### Net spin moment per atom and density of states near the Fermi level of single layers

Below are 11 single layers. The columns give their net spin moment per atom and density of states near the Fermi level. These values come from optB86b-vdW calculations in VASP 6.6.1. The geometry of each crystal was first relaxed with PBEsol.

```json
[
  {"crystal": "CrCoS2Br2", "net moment per atom (μB)": 0.50, "DOS within 0.2 eV of the Fermi level (states/eV per atom)": 0.205},
  {"crystal": "MnFeP2Te6", "net moment per atom (μB)": 0.48, "DOS within 0.2 eV of the Fermi level (states/eV per atom)": 0.388},
  {"crystal": "MnPSe3", "net moment per atom (μB)": 0.91, "DOS within 0.2 eV of the Fermi level (states/eV per atom)": 0.420},
  {"crystal": "CrNiS2Br2", "net moment per atom (μB)": 0.46, "DOS within 0.2 eV of the Fermi level (states/eV per atom)": 0.438},
  {"crystal": "VPtTe2Se2", "net moment per atom (μB)": 0.14, "DOS within 0.2 eV of the Fermi level (states/eV per atom)": 0.554},
  {"crystal": "MnFeP2Se6", "net moment per atom (μB)": 0.75, "DOS within 0.2 eV of the Fermi level (states/eV per atom)": 0.720},
  {"crystal": "MnPTe3", "net moment per atom (μB)": 0.33, "DOS within 0.2 eV of the Fermi level (states/eV per atom)": 0.743},
  {"crystal": "MnFeP2S6", "net moment per atom (μB)": 0.78, "DOS within 0.2 eV of the Fermi level (states/eV per atom)": 0.777},
  {"crystal": "VClO", "net moment per atom (μB)": 0.67, "DOS within 0.2 eV of the Fermi level (states/eV per atom)": 0.779},
  {"crystal": "CoPtBr4", "net moment per atom (μB)": 0.51, "DOS within 0.2 eV of the Fermi level (states/eV per atom)": 1.187},
  {"crystal": "CoPdBr4", "net moment per atom (μB)": 0.53, "DOS within 0.2 eV of the Fermi level (states/eV per atom)": 1.378}
]
```

Of all crystals here, CoPdBr4 has the highest density of states near the Fermi level. Its value is 1.378 states/eV per atom. The lowest density of states near the Fermi level is that of CrCoS2Br2, at 0.205 states/eV per atom. In this table, the net spin moment per atom and the density of states near the Fermi level show no clear relation. Among the crystals here, 3 contain cobalt. For these, the density of states near the Fermi level averages 0.923 states/eV per atom. For all others it averages 0.602 states/eV per atom.